# Results for crystals of space group Pm: density, volume per atom and formation energy

Here we turn to 13 crystals of space group Pm. Their density, volume per atom and formation energy, as listed in the table, come from calculations with rVV10 performed in the unnamed plane-wave code. As for the mean atomic mass, it follows from the formula alone and is not a product of the calculations.

| crystal | density (g/cm³) | mean atomic mass (u) | volume per atom (Å³) | formation energy (eV/atom) |
|---|---|---|---|---|
| As3PTe6 | 5.73 | 102.1 | 29.6 | 0.04 |
| As3PSe6 | 4.95 | 73.0 | 24.5 | -0.07 |
| As3PS6 | 3.37 | 44.8 | 22.1 | -0.20 |
| Mo4Te5Se3 | 7.03 | 104.9 | 24.8 | -0.27 |
| Ge3SnSe2S2 | 4.73 | 69.8 | 24.5 | -0.39 |
| Cd6Sn2Te3Se5 | 6.49 | 105.6 | 27.0 | -0.40 |
| HfMoTe4 | 7.50 | 130.8 | 29.0 | -0.41 |
| Nb4Te7Se | 6.72 | 112.0 | 27.7 | -0.42 |
| SnPb3TeSe3 | 7.24 | 138.1 | 31.7 | -0.49 |
| CdHg3O4 | 9.97 | 97.3 | 16.2 | -0.57 |
| WMoSeS3 | 6.55 | 75.8 | 19.2 | -0.84 |
| Pb4SO3 | 8.21 | 113.6 | 23.0 | -0.95 |
| NbMoSeS3 | 5.08 | 60.7 | 19.8 | -0.98 |

Within this set, SnPb3TeSe3 shows the largest volume per atom and CdHg3O4 the smallest. A higher mean atomic mass generally goes along with a larger volume per atom in this table. The tendency is not without exceptions. Thus Pb4SO3 has a higher mean atomic mass than As3PTe6 (113.6 u against 102.1 u), yet its volume per atom is smaller: 23.0 Å³ compared with 29.6 Å³. Along As3PS6 22.1 Å³, As3PSe6 24.5 Å³, As3PTe6 29.6 Å³, where only one element changes as one goes down its group, the volume per atom grows from each member to the next.